Minimum optical phonon frequency and volume per atom for a set of crystals that contain silicon

For 9 crystals that contain silicon, the minimum optical phonon frequency and volume per atom given here were calculated with MACE-MPA-0, using MACE 0.3.16.

| crystal | min. optical phonon at Γ (cm⁻¹) | volume per atom (Å³) |
|---|---|---|
| SiSnC4 (P3m1) | 19 | 10.325 |
| NiPtSi (Pm) | 59 | 13.119 |
| SiCO4 (P-6m2) | -292 | 13.544 |
| W2MoSi5Ge (Cm) | 134 | 13.805 |
| TiTa2Si6 (C222) | 123 | 14.336 |
| TiSi2SnC2 (Imm2) | 68 | 14.924 |
| Ta10SiGe5 (Fmm2) | 81 | 16.400 |
| SrZn2Si2 (Imm2) | 69 | 19.719 |
| ZrSiGe2 (Pmm2) | -70 | 19.782 |

ZrSiGe2 shows the largest volume per atom in the table (19.782 Å³), while the smallest belongs to SiSnC4 (10.325 Å³). No clear connection between the minimum optical phonon frequency and the volume per atom can be seen among these crystals. A similar minimum optical phonon frequency does not mean a similar volume per atom here: TiSi2SnC2 and SrZn2Si2 have minimum optical phonon frequencies of 68 cm⁻¹ and 69 cm⁻¹, but volumes per atom of 14.924 Å³ and 19.719 Å³. The 3 crystals that contain carbon have a mean volume per atom of 12.931 Å³, and the others one of 16.194 Å³. When reading the phonon table, a negative frequency should be taken as an imaginary one. Its presence means that this form of the structure is not stable.